### Elastic constant C44 and Young's modulus for a set of crystals that contain arsenic

Here are the elastic constant C44 and Young's modulus for 17 crystals that contain arsenic. All values were calculated with PET-OMat-S, using UPET 0.3.1.

```
crystal       structure  C44 (GPa)  Young's modulus (GPa)
B2SbAs            P-4m2      109.0                 216.69
IrAs3              Im-3       70.8                 184.48
Zr4Co4Sb3As       P-43m       69.8                 201.85
AlGa4As3P2        I-4m2       52.6                 102.88
Ga7SbAs6          I-4m2       45.5                  88.84
Al4In4AsN7         P3m1       45.0                 144.08
Ga3SbAs2          I-4m2       42.9                  82.49
SrFeSnAsO6           R3       37.2                 107.57
Sn3As4            P-43m       33.1                  67.27
Al4In3As4P3         R3m       30.4                  87.25
Al3Ga2Sb3As2        R3m       28.3                  78.04
Al2Ga2Sb3As         R3m       26.5                  75.72
Cu6AsP3            R-3m       21.5                  64.85
GaIn7Sb7As          R3m       14.7                  44.74
Ca10As5Br4Cl       R-3m       14.5                  45.19
KSnAs            P6_3mc       13.2                  35.79
CsHg4As3         P4/mmm        6.5                  19.23
```

Crystals with a higher Young's modulus mostly have a higher elastic constant C44 as well. Compare Al4In4AsN7 and AlGa4As3P2: the Young's modulus is higher for Al4In4AsN7 (144.08 GPa, against 102.88 GPa), but the elastic constant C44 is lower (45.0 GPa, against 52.6 GPa). The elastic constant C44 ranges from 6.5 GPa for CsHg4As3 to 109.0 GPa for B2SbAs.